For 10 crystals of two elements, the Poisson's ratio, volume per atom, minimum optical phonon frequency and Debye temperature were computed with MACE-MPA-0 using MACE, and the results are given in the table.

| crystal | structure | Poisson's ratio | volume per atom (Å³) | min. optical phonon at Γ (cm⁻¹) | elastic Debye temperature (K) |
|---|---|---|---|---|---|
| PdPt3 | R-3m | 0.3860 | 15.60 | 50.4 | 234.70 |
| NbMo | P2/m | 0.3773 | 16.88 | 120.3 | 348.88 |
| Ti5Ni3 | P4/mmm | 0.3733 | 14.48 | 69.2 | 346.92 |
| CoPd5 | C2/m | 0.3386 | 14.88 | 73.5 | 306.20 |
| Cu2Mo | P6/mmm | 0.3371 | 13.01 | 84.8 | 405.26 |
| Zr3N | R-3c | 0.3185 | 18.22 | 91.4 | 369.05 |
| CuRu3 | P-6m2 | 0.2920 | 13.55 | 104.6 | 461.58 |
| Ge2O3 | P2_1/c | 0.2734 | 11.61 | 83.0 | 449.08 |
| TaB2 | P6_3/mmc | 0.2163 | 9.74 | 80.2 | 698.67 |
| Li2S | antifluorite | 0.1767 | 15.68 | 303.3 | 578.22 |

Values of the Debye temperature extend from 698.67 K in the case of TaB2 to 234.70 K in the case of PdPt3. There is a general tendency for the Debye temperature to be lower when the Poisson's ratio is higher. Compared with CoPd5, NbMo has a higher Poisson's ratio (0.3773 versus 0.3386) but a higher Debye temperature (348.88 K versus 306.20 K), contrary to the general pattern.